## Exercise on point defects in crystals that contain iridium: distance to the site's neighbours, substitution energy and change in volume per atom

The table below lists the distance to the site's neighbours, substitution energy and change in volume per atom of 7 point defects in crystals that contain iridium, all calculated with PET-MAD-S 1.6 in UPET.

| crystal | crystal structure | defect | mean distance to neighbours (Å) | substitution energy (eV) | change in volume (%) |
|---|---|---|---|---|---|
| Ir5Sn7 | I4mm | Ga-doped, cell of 36 atoms | 2.954 | -0.06 | -0.68 |
| Pt7Ir | Cmmm | In-doped, cell of 32 atoms | 2.807 | -1.87 | 0.95 |
| Ir3Mo | P6_3/mmc | Pt-doped, cell of 24 atoms | 2.750 | 0.23 | 0.30 |
| VIr | P4/mmm | W-doped, cell of 32 atoms | 2.711 | 0.65 | 0.78 |
| YIr2 | cubic Laves | Pd-doped, cell of 24 atoms | 2.696 | -0.01 | 0.19 |
| LaGa2PtIr | Cmme | Sn-doped, cell of 30 atoms | 2.636 | 0.53 | 1.31 |
| Al5Rh4Ir | P4/m | Ga-doped, cell of 30 atoms | 2.583 | 0.86 | 0.10 |

Crystals with a higher substitution energy mostly have a smaller distance to the site's neighbours, although this is a tendency rather than a strict rule. Ga-doped Ir5Sn7 and In-doped Pt7Ir go against this. The substitution energy is higher for Ga-doped Ir5Sn7 (-0.06 eV) than for In-doped Pt7Ir (-1.87 eV), whereas the distance to the site's neighbours of Ga-doped Ir5Sn7, 2.954 Å, is larger than that of In-doped Pt7Ir, 2.807 Å. The substitution energy ranges from -1.87 eV for In-doped Pt7Ir to 0.86 eV for Ga-doped Al5Rh4Ir.

All defects here are neutral. Their energies refer to atoms exchanged with the pure elements.